Effective electron mass and band gap of crystals that contain tin

Below are calculated effective electron mass and band gap for 11 crystals that contain tin. Method: MS2, program: GPAW. Structures: relaxed earlier with rev-vdW-DF2, then used as they were. The mean atomic mass column isn't a calculated result. It follows directly from the formula.

| crystal | mean atomic mass (u) | electron mass (mₑ) | band gap (eV) |
|---|---|---|---|
| MgGeSn2O4 (Cm) | 49.8 | 1.439 | 1.01 |
| Sn4AsClF4 (Cm) | 66.1 | 0.630 | 0.50 |
| GeSnO2 (Cmc2_1) | 55.8 | 0.430 | 1.49 |
| ZnSnSeS (R3m) | 73.8 | 0.419 | 0.94 |
| GeSnO2 (Pmc2_1) | 55.8 | 0.363 | 0.64 |
| GeSnS2 (Pmc2_1) | 63.9 | 0.331 | 0.93 |
| GeSnSeS (Pm) | 75.6 | 0.322 | 0.63 |
| ZnSnO2 (P4mm) | 54.0 | 0.299 | 1.53 |
| SnPbO3 (P4mm) | 74.8 | 0.266 | 1.49 |
| Ge5Sn3TeSe7 (Pm) | 87.5 | 0.216 | 0.61 |
| GeSnTeSe (Pm) | 99.5 | 0.182 | 0.31 |

Effective electron mass and mean atomic mass tend to move in opposite directions here. The crystals with a larger effective electron mass mostly show a lower mean atomic mass. Sn4AsClF4 and ZnSnO2 go against this. Sn4AsClF4 has the larger effective electron mass of the two (0.630 mₑ against 0.299 mₑ), yet its mean atomic mass is higher: 66.1 u against 54.0 u. The same thing happens with ZnSnSeS and GeSnS2. With 0.419 mₑ, ZnSnSeS has the larger effective electron mass (against 0.331 mₑ for GeSnS2), but its mean atomic mass is higher: 73.8 u against 63.9 u. The effective electron mass runs from 0.182 mₑ for GeSnTeSe up to 1.439 mₑ for MgGeSn2O4. Keep in mind that some of these crystals exist only on paper. Calculations of this kind don't show which ones can be made.